SIESTA calculations at the LDA level provide the band gap and ionisation energy listed here for 8 films that contain tellurium.

| crystal | crystal structure | film | band gap (eV) | ionisation energy (eV) |
|---|---|---|---|---|
| PbTe(010) | – | 8 Å, Te at the surface | 0.536 | 4.90 |
| InCuTe2(110) | I-42d | 8.7 Å | 0.800 | 4.85 |
| CaTe(110) | rock salt | 6.7 Å | 0.849 | 3.76 |
| Bi3SbTe4S2(010) | Cm | 4.2 Å | 1.060 | 4.74 |
| HgTe(110) | – | 7 Å, Te at the surface | 1.124 | 5.26 |
| BaSrTe2(110) | – | 9 Å, Ba at the surface | 1.888 | 3.89 |
| LiTeH(110) | Pmc2_1 | 11.2 Å | 1.972 | 5.05 |
| Na2Te(111) | antifluorite | 8.4 Å | 2.380 | 4.16 |

Ionisation energy ranges from 3.76 eV for CaTe(110) to 5.26 eV for HgTe(110). For this set of crystals, band gap and ionisation energy vary without any clear connection.